## Crystals with the rutile structure: lattice parameter c and maximum zone-centre phonon frequency without LO shift

The 8 crystals with the rutile structure in the following table are characterised by their lattice parameter c and maximum zone-centre phonon frequency without LO shift, each value being the result of a calculation with PET-OMat-S in UPET.

```
crystal	c (Å)	max. phonon at Γ, no LO shift (cm⁻¹)
SiO2	2.69	900
GeO2	2.90	781
Ti2N	3.05	621
IrO2	3.19	722
CoF2	3.19	474
SnO2	3.24	704
FePb2	3.34	231
PbO2	3.43	572
```

The maximum zone-centre phonon frequencies without LO shift range from 231 cm⁻¹ for FePb2 up to 900 cm⁻¹ for SiO2. The maximum zone-centre phonon frequency without LO shift and the lattice parameter c tend to run in opposite directions: where the maximum zone-centre phonon frequency without LO shift is higher, the lattice parameter c is mostly smaller.

The tendency does not hold everywhere. Compared with Ti2N, IrO2 has the higher maximum zone-centre phonon frequency without LO shift (722 cm⁻¹ against 621 cm⁻¹) but a lattice parameter c that is larger, 3.19 Å against 3.05 Å. Where a single element is replaced by the next one down its group, the maximum zone-centre phonon frequency without LO shift falls each time, as the series SiO2 900 cm⁻¹, GeO2 781 cm⁻¹, SnO2 704 cm⁻¹, PbO2 572 cm⁻¹ shows.